### Computed minimum direct gap, minimum optical phonon frequency, refractive index and mean nearest-neighbour distance of crystals of three elements

The table lists minimum direct gap, minimum optical phonon frequency, refractive index and mean nearest-neighbour distance for 6 crystals of three elements, calculated at the r2SCAN+D3(BJ) level with the unnamed code.

| crystal | structure | minimum direct gap (eV) | min. optical phonon at Γ (cm⁻¹) | long-wavelength refractive index | mean nearest-neighbour distance (Å) |
|---|---|---|---|---|---|
| InAlN2 | P3m1 | 1.40 | 150 | 2.361 | 1.9451 |
| CuBSe2 | I-42d | 1.68 | 78 | 2.971 | 2.1517 |
| Al4GaP5 | R3m | 2.66 | 68 | 2.773 | 2.3591 |
| KNbO3 | R3m | 3.56 | 188 | 2.232 | 2.0671 |
| NaNbO3 | R-3 | 4.60 | 168 | 1.942 | 1.9768 |
| MgAl2O4 | spinel | 6.30 | 266 | 1.702 | 1.9153 |

A higher refractive index generally goes with a lower minimum optical phonon frequency across these crystals. CuBSe2 and Al4GaP5 go against this tendency: CuBSe2 has the higher refractive index (2.971 against 2.773), yet its minimum optical phonon frequency is higher (78 cm⁻¹ against 68 cm⁻¹).

The 3 crystals that contain oxygen have a mean refractive index of 1.959, the others one of 2.702. The refractive indices span 1.702 (MgAl2O4) to 2.971 (CuBSe2).